**Crystals of space group P1 that contain phosphorus: lattice parameter c, longitudinal speed of sound, lattice parameter b and volume per atom**

Take 10 crystals of space group P1 that contain phosphorus. Their lattice parameter c, longitudinal speed of sound, lattice parameter b and volume per atom, as listed below, were obtained from PET-OMat-S+D3(BJ) calculations in UPET.

| crystal | c (Å) | longitudinal speed of sound (km/s) | b (Å) | volume per atom (Å³) |
|---|---|---|---|---|
| Ga12BiSb2As3P6 | 9.01 | 4.73 | 9.01 | 23.12 |
| Al12BiSb2As3P6 | 9.00 | 5.77 | 8.99 | 23.04 |
| Cd2GeSnP4 | 8.15 | 4.66 | 7.05 | 23.84 |
| In7Sb3As3P | 7.68 | 3.80 | 7.67 | 30.71 |
| Ga5Sb3AsP | 7.23 | 4.44 | 7.21 | 25.62 |
| Al7Sb3As3P | 7.15 | 5.42 | 7.15 | 24.85 |
| Ga5Sb2AsP2 | 7.07 | 4.76 | 7.03 | 23.84 |
| Cd2GeSnAsP3 | 7.00 | 4.57 | 5.91 | 24.43 |
| Ga5SbAsP3 | 6.89 | 5.17 | 6.87 | 22.19 |
| Ga4InAs2P3 | 6.89 | 5.12 | 6.88 | 22.23 |

Now compare the volume per atom with the longitudinal speed of sound. Crystals whose volume per atom is larger mostly have a lower longitudinal speed of sound. This is a tendency, not a strict rule. Not every pair follows this. For Al7Sb3As3P, the volume per atom is 24.85 Å³, above the 23.12 Å³ of Ga12BiSb2As3P6. But the longitudinal speed of sound of Al7Sb3As3P is 5.42 km/s, which is higher than the 4.73 km/s of Ga12BiSb2As3P6. Compare Ga12BiSb2As3P6 and Al12BiSb2As3P6. Their volume per atom is nearly the same, 23.12 Å³ and 23.04 Å³. Their longitudinal speed of sound is clearly different, 4.73 km/s and 5.77 km/s.

Whether all of these crystals can be made is a separate question. Calculations like these do not answer it. Some of the crystals exist only on paper.